For 12 crystals that contain gallium, the effective electron mass and density were calculated with r2SCAN using VASP and are given below.

```
crystal             electron mass (mₑ)  density (g/cm³)
Al2GaB3P6 (P3m1)                  0.40              3.0
K2GaBO4 (F-43m)                   0.44              3.4
Al3GaPN3 (P1)                     0.26              3.7
AlGaAg2S4 (I-4)                   0.22              4.3
Ga2CuAsS2 (I-4m2)                 0.10              4.7
AlGa3Sb3P (Pmm2)                  0.15              4.9
Al3Ga2In5As10 (Pm)                0.06              5.0
AlGa4Sb4As (Cm)                   0.04              5.2
Y2GaInO6 (P-6m2)                  0.40              5.7
Ga4InN5 (I-4m2)                   0.14              6.3
GaInN2 (Pmn2_1)                   0.08              6.6
LaYGa2O6 (R32)                    0.51              6.7
```

Within this set, the effective electron mass gives no clear indication of the density. The largest effective electron mass in the table is found for LaYGa2O6 (0.51 mₑ), the smallest for AlGa4Sb4As (0.04 mₑ). Some of these crystals exist only on paper, and calculations of this kind do not reveal whether all of them can be made.